### A table of distance to the site's neighbours and change in volume per atom for point defects in crystals that contain copper

UPET 0.3.1 calculations at the PET-OMat-S level supplied the distance to the site's neighbours and change in volume per atom of the 10 point defects in crystals that contain copper collected here.

| crystal | crystal structure | defect | mean distance to neighbours (Å) | change in volume (%) |
|---|---|---|---|---|
| Al3Cu | C2/m | Sn-doped, cell of 36 atoms | 2.94 | 2.44 |
| Cu4SnN4 | P-43m | 25% C | 2.05 | 0.64 |
| CuHgSBr | Pmma | 12.5% Se | 2.49 | −0.34 |
| Ca3ZnCu2O6 | P2/m | 16.7% N | 1.76 | 9.39 |
| GaInCu2O4 | P-6m2 | N-doped, cell of 48 atoms | 1.80 | 0.13 |
| AlCoCu | half-Heusler | 12.5% Zn | 2.39 | 0.03 |
| MnNi4Cu3 | I4/mmm | 16.7% Pd | 2.57 | 2.42 |
| CuAgS | Pnma | Mg-doped, cell of 24 atoms | 2.42 | 4.32 |
| Cu | fcc | Fe-doped, cell of 27 atoms | 2.55 | 0.16 |
| Al3Cu3Ag | R3m | 8.33% Sn | 2.92 | 3.13 |

As far as this table goes, change in volume per atom and distance to the site's neighbours appear unrelated. CuHgSBr with 12.5% Se has the smallest change in volume per atom in the set, −0.34 %, while that of Ca3ZnCu2O6 with 16.7% N is the largest, at 9.39 %.